Minimum optical phonon frequency and longitudinal speed of sound of crystals of space group P4/mmm that contain oxygen

Calculations with PBEsol, performed in VASP, provide the minimum optical phonon frequency and longitudinal speed of sound of the 8 crystals of space group P4/mmm that contain oxygen gathered in the following table.

| crystal | min. optical phonon at Γ (cm⁻¹) | longitudinal speed of sound (km/s) |
|---|---|---|
| BaSr2Hf3O9 | 12.18 | 6.33 |
| SrAuO2 | 47.23 | 4.48 |
| LuBi2ClO4 | 57.38 | 3.91 |
| LuBi2BrO4 | 58.59 | 3.84 |
| LuBi2IO4 | 58.59 | 3.82 |
| NaInO | 91.79 | 4.48 |
| SrCuO2 | 147.09 | 6.08 |
| Zr2CO | 187.73 | 7.69 |

Within this table, the minimum optical phonon frequency and the longitudinal speed of sound show no clear relation to each other. Among these crystals, Zr2CO has the highest minimum optical phonon frequency, at 187.73 cm⁻¹, while BaSr2Hf3O9 has the lowest, at 12.18 cm⁻¹.